**Values of mean nearest-neighbour distance, surface energy, band gap and electron affinity in films with (110) faces that contain selenium**

The following table gives calculated mean nearest-neighbour distance, surface energy, band gap and electron affinity for 17 films with (110) faces that contain selenium. The calculations used PBE as implemented in the unnamed plane-wave code.

```
crystal          crystal structure    film  mean nearest-neighbour distance (Å)  surface energy (J/m²)  band gap (eV)  electron affinity (eV)
Rb2Se(110)            antifluorite   5.7 Å                                 3.36                  0.186            1.6                   1.593
NaLuSeS(110)                I4_1md  11.9 Å                                 2.67                  0.599            2.2                   2.768
Pb7SeS6(110)                  C2/m   8.3 Å                                 2.74                  0.306            1.2                   3.521
ZnSe(110)              zinc blende   6.1 Å                                 2.43                  0.341            1.9                   3.791
Pb5Se3S2(110)                 C2/m  12.3 Å                                 2.85                  0.317            0.9                   3.846
AlCuSe2(110)                 I-42d   8.0 Å                                 2.37                  0.358            1.4                   3.892
SnPb3Te3Se(110)             P4/mmm   9.7 Å                                 3.11                  0.152            0.3                   3.928
AlAgSe2(110)                 I-42d   8.5 Å                                 2.43                  0.313            1.7                   4.060
MgSe(110)                rock salt   9.7 Å                                 2.66                  0.736            0.8                   4.060
Pb6Te2SeS3(110)               P2/m  11.5 Å                                 2.87                  0.288            0.5                   4.130
InAgSe2(110)                 I-42d   6.6 Å                                 2.58                  0.265            1.3                   4.321
PbSe(110)                rock salt  11.0 Å                                 2.99                  0.416            0.1                   4.326
Sb4Te3Se3(110)                C2/m  14.0 Å                                 2.75                  0.160            0.6                   4.336
InCuSe2(110)                 I-42d   6.2 Å                                 2.43                  0.302            0.8                   4.342
HgCdSe2(110)                Pmn2_1  11.4 Å                                 2.63                  0.183            0.7                   4.815
HgSe(110)              zinc blende  11.1 Å                                 2.66                  0.141            0.3                   4.995
HfPtSe2S2(110)                Imm2  15.8 Å                                 2.47                  0.442            0.3                   5.316
```

The band gap is largest for NaLuSeS(110), with 2.2 eV, and smallest for PbSe(110), with 0.1 eV. In most pairs of crystals, the one whose band gap is larger has the smaller electron affinity.

InCuSe2(110) has a larger band gap than SnPb3Te3Se(110) (0.8 eV against 0.3 eV), yet its electron affinity is larger, at 4.342 eV against 3.928 eV. Another counterexample is AlAgSe2(110), whose band gap is larger than that of Pb7SeS6(110) (1.7 eV against 1.2 eV), while its electron affinity, at 4.060 eV, is larger than the 3.521 eV of Pb7SeS6(110).